Calculated shear modulus and density of crystals of three elements

Calculated values of shear modulus and density are given below for 7 crystals of three elements. All calculations were performed with r2SCAN in VASP 6.6.1.

```json
[
  {"crystal": "Sn3PbS4", "structure": "Pm-3m", "shear modulus (GPa)": 32.1, "density (g/cm³)": 5.726},
  {"crystal": "Al2SbAs", "structure": "P3m1", "shear modulus (GPa)": 36.7, "density (g/cm³)": 3.985},
  {"crystal": "Al4P3N", "structure": "P-43m", "shear modulus (GPa)": 63.2, "density (g/cm³)": 2.567},
  {"crystal": "Ga3InN4", "structure": "Cm", "shear modulus (GPa)": 91.9, "density (g/cm³)": 6.343},
  {"crystal": "TaAl10W", "structure": "P312", "shear modulus (GPa)": 100.0, "density (g/cm³)": 5.678},
  {"crystal": "Zr2CN", "structure": "Pmmn", "shear modulus (GPa)": 182.8, "density (g/cm³)": 6.888},
  {"crystal": "TaMoN2", "structure": "P-6m2", "shear modulus (GPa)": 196.0, "density (g/cm³)": 12.061}
]
```

In general, the shear modulus is higher where the density is higher. One exception is given by Sn3PbS4 and Al4P3N, with values of density of 5.726 g/cm³ and 2.567 g/cm³ and values of shear modulus of 32.1 GPa and 63.2 GPa. Here the crystal with the higher density, Sn3PbS4, has the lower shear modulus. The shear modulus ranges from 32.1 GPa for Sn3PbS4 to 196.0 GPa for TaMoN2.